Each row below is one of 13 point defects in crystals that contain germanium, with its maximum gap near the Fermi level and change in volume per atom as calculated by GPAW using PBEsol.

```
crystal   crystal structure                      defect  max. gap near the Fermi level (eV)  change in volume (%)
SiGeO4                 Cmmm  Al-doped, cell of 24 atoms                                 3.0                   1.9
ZnGeO3                  R-3  Si-doped, cell of 40 atoms                                 2.5                  −1.1
Si3Ge                  Pmma                     12.5% P                                 0.3                  −1.2
Si5Ge2                  R3m  As-doped, cell of 42 atoms                                 0.3                   0.2
Ge3N4                 Fd-3m   S-doped, cell of 28 atoms                                 0.6                   4.8
GeO2                 P3_121                     16.7% N                                 1.5                  −0.3
Ga2GeS                I-42d  Si-doped, cell of 32 atoms                                 0.7                  −0.3
CdGeP2                I-42d                      25% In                                 0.5                   2.1
TiGeN2O                  Cm                     8.33% C                                 1.4                   1.8
SiGe            zinc blende                     6.25% C                                 0.3                  −4.3
Si5Ge3                   Pm  Al-doped, cell of 32 atoms                                 0.3                   0.8
Si4Ge5Sn                 Cm  Ga-doped, cell of 30 atoms                                 0.3                   0.4
GeSe2                 I-42d                      25% Al                                 1.0                  −4.8
```

We see no clear connection between change in volume per atom and maximum gap near the Fermi level across these crystals. If you split the table, the 4 crystals that contain oxygen come to a mean maximum gap near the Fermi level of 2.1 eV, compared with 0.5 eV for the rest.